# Films that contain silicon: computed work function, density of states near the Fermi level and surface energy

The following work function, density of states near the Fermi level and surface energy of 19 films that contain silicon were calculated with GPAW 26.7.0 at the PBEsol level.

| crystal | crystal structure | film | work function (eV) | DOS within 0.2 eV of the Fermi level (states/eV per atom) | surface energy (J/m²) |
|---|---|---|---|---|---|
| PdSi(001) | Pmmn | 20.0 Å | 4.17 | 0.20 | 1.228 |
| CoPtSi4(101) | P4/mmm | 9.6 Å | 4.97 | 0.21 | 1.217 |
| CoNi2Si6(10-10) | P-3m1 | 9.8 Å | 4.86 | 0.33 | 1.810 |
| NbSi2(001) | I4/mmm | 12.3 Å | 4.24 | 0.36 | 1.976 |
| TaSi2C3(11-20) | P3m1 | 8.5 Å | 4.40 | 0.39 | 1.349 |
| WSi2(110) | I4/mmm | 11.4 Å | 4.39 | 0.47 | 2.539 |
| Co2NiSi6(100) | I4/mmm | 7.5 Å | 5.09 | 0.52 | 1.862 |
| TiPdSi2(010) | Pmc2_1 | 9.5 Å | 4.71 | 0.55 | 1.542 |
| MoSi2(100) | I4/mmm | 8.0 Å | 4.86 | 0.58 | 2.927 |
| CoNiSi2(100) | P2_1 | 4.4 Å | 4.81 | 0.58 | 1.582 |
| ScCo2Si2(100) | I4/mmm | 5.6 Å | 4.53 | 0.76 | 2.565 |
| TiIrSi(010) | Pnma | 7.7 Å | 4.73 | 0.78 | 2.812 |
| HfTaSi(010) | Ima2 | 12.6 Å | 3.53 | 0.80 | 3.210 |
| TiMoSi2(010) | P-6m2 | 7.3 Å | 3.82 | 0.80 | 2.258 |
| ZrRuSi2(010) | Pmc2_1 | 7.1 Å | 3.03 | 0.85 | 2.703 |
| HfMoSi(100) | Pnma | 3.5 Å | 3.62 | 0.90 | 2.934 |
| ScCoSi(010) | Pnma | 4.0 Å | 3.43 | 0.91 | 2.158 |
| Zr2Si(101) | I4/mcm | 6.2 Å | 3.35 | 1.06 | 2.191 |
| NbCoNiSi2(100) | I-4m2 | 3.6 Å | 4.62 | 1.16 | 2.616 |

- Among these crystals, the highest surface energy belongs to HfTaSi(010) and the lowest surface energy to CoPtSi4(101).
- As a rule, though not strictly, surface energies and densities of states near the Fermi level rise together in this table.
- MoSi2(100) and ScCoSi(010) go against this tendency: MoSi2(100) has the higher surface energy (2.927 J/m² against 2.158 J/m²), yet its density of states near the Fermi level is lower (0.58 states/eV per atom against 0.91 states/eV per atom).